Here are 13 crystals that contain cadmium. The columns show minimum optical phonon frequency, volume per atom and formation energy. These are calculated values. The method is SevenNet-l3i5, and the program is SevenNet.

| crystal | structure | min. optical phonon at Γ (cm⁻¹) | volume per atom (Å³) | formation energy (eV/atom) |
|---|---|---|---|---|
| CdFe2Ru | Heusler | 59.32 | 14.7 | 0.344 |
| Cd4CI4 | I4/mmm | -47.43 | 27.3 | 0.128 |
| CdCoSi2As2 | R3m | 24.73 | 17.6 | -0.083 |
| CdHg4Te5 | I-4m2 | 19.50 | 36.8 | -0.233 |
| SrCd2Sb2 | P-3m1 | 38.10 | 31.6 | -0.513 |
| Cd2PbSe2S | I-4m2 | 24.74 | 32.0 | -0.540 |
| ZrCdCu2Se4 | I-42m | 33.91 | 25.4 | -0.574 |
| CdSiH3F3 | Pmmm | -643.59 | 14.5 | -1.193 |
| Cd2SnO4 | Pbam | 68.72 | 13.3 | -1.322 |
| ZnCdSn2O6 | R3 | 97.14 | 12.7 | -1.462 |
| NbGaCd2O6 | P4/mmm | -148.62 | 12.5 | -1.582 |
| ZnCd2F6 | P-3m1 | 35.94 | 12.9 | -2.214 |
| SrHf2CdO6 | Fm-3m | -215.66 | 14.0 | -2.828 |

CdFe2Ru has the highest formation energy in the table, at 0.344 eV/atom. SrHf2CdO6 has the lowest, at -2.828 eV/atom. The formation energy and the volume per atom tend to rise together. A higher formation energy usually comes with a larger volume per atom. Some crystals may not follow. Not every pair fits. CdFe2Ru has the higher formation energy, 0.344 eV/atom compared with -0.540 eV/atom for Cd2PbSe2S. Its volume per atom, 14.7 Å³, is smaller than the 32.0 Å³ of Cd2PbSe2S. 4 of the crystals contain oxygen. Their mean formation energy is -1.798 eV/atom. For the others it is -0.542 eV/atom. Look at the negative entries in this table. A negative frequency here stands for an imaginary one. An imaginary frequency means the structure is not stable in this form. A calculated result says nothing about synthesis. Some of these crystals have only been predicted.